Table of density and volume per atom for crystals of three elements

For 18 crystals of three elements, we calculated the density and volume per atom with PBEsol+D4, using GPAW. The results are collected in the table below.

```
crystal                    density (g/cm³)  volume per atom (Å³)
Zr2AlSi (Amm2)                        5.45                 18.11
PtTeSe (P3m1)                        10.53                 21.12
ZrTiN2 (P4/mmm)                       6.59                 10.52
MgAl2Ge2 (P-3m1)                      3.86                 19.23
BiTeBr (P3m1)                         7.10                 32.45
GaInAs2 (P-4m2)                       5.56                 24.97
ZrSiS (P4/nmm)                        5.13                 16.32
PbZrO3 (Amm2)                         8.10                 14.20
SrFeO3 (cubic perovskite)             5.88                 10.82
BaPbO3 (cubic perovskite)             8.42                 15.48
BaTiO3 (P4mm)                         6.16                 12.58
PbZrO3 (cubic perovskite)             8.23                 13.98
BaTaO3 (cubic perovskite)             9.04                 13.46
CsSnI3 (cubic perovskite)             4.71                 44.62
SnSeS (P3m1)                          5.54                 22.96
MgAl2C2 (P-3m1)                       3.02                 11.26
ZrSiTe (P4/nmm)                       6.60                 20.72
SrNbO3 (cubic perovskite)             5.93                 12.80
```

Of all the entries, PtTeSe reaches the highest density (10.53 g/cm³), while MgAl2C2 has the lowest density (3.02 g/cm³). In this table, the volume per atom shows no clear dependence on the density. To obtain the density, we divide the mean atomic mass by the volume per atom and, for a mass in u and a volume in Å³, multiply by 1.6605 to express the result in g/cm³. The 3 crystals that contain aluminium have a mean density of 4.11 g/cm³, compared with 6.90 g/cm³ for the rest.